The elastic constant C44, Poisson's ratio and longitudinal speed of sound shown for these 9 crystals that contain nickel are calculated values, obtained with PET-OMat-S in UPET 0.3.1.

| crystal | C44 (GPa) | Poisson's ratio | longitudinal speed of sound (km/s) |
|---|---|---|---|
| FeCoNi6 (P4/mmm) | 130 | 0.2727 | 5.80 |
| CoNiPdPt (P4mm) | 106 | 0.2893 | 4.64 |
| Co3NiRu (R3m) | 92 | 0.2762 | 5.92 |
| Co6NiPdSi8 (R3) | 87 | 0.3055 | 6.99 |
| Ti4NiP (P4/mcc) | 65 | 0.3288 | 6.39 |
| NiCu2AuSn2 (I4mm) | 52 | 0.3500 | 3.78 |
| NiAu4 (Im-3m) | 50 | 0.3863 | 3.20 |
| NiAu3 (Cu3Au type) | 38 | 0.4193 | 3.29 |
| NiAg2Sn (P3m1) | 20 | 0.4153 | 3.31 |

- The highest longitudinal speed of sound in the table belongs to Co6NiPdSi8, at 6.99 km/s, and the lowest longitudinal speed of sound to NiAu4, at 3.20 km/s.
- In most rows, Poisson's ratio and longitudinal speed of sound pull in opposite directions: a higher Poisson's ratio usually comes with a lower longitudinal speed of sound.
- The rule does not hold for every pair. Co6NiPdSi8 has a higher Poisson's ratio than FeCoNi6 (0.3055 against 0.2727), yet a higher longitudinal speed of sound (6.99 km/s against 5.80 km/s).
- Those that contain gold, 3 in all, reach a mean longitudinal speed of sound of 3.42 km/s, while the remaining crystals average 5.51 km/s.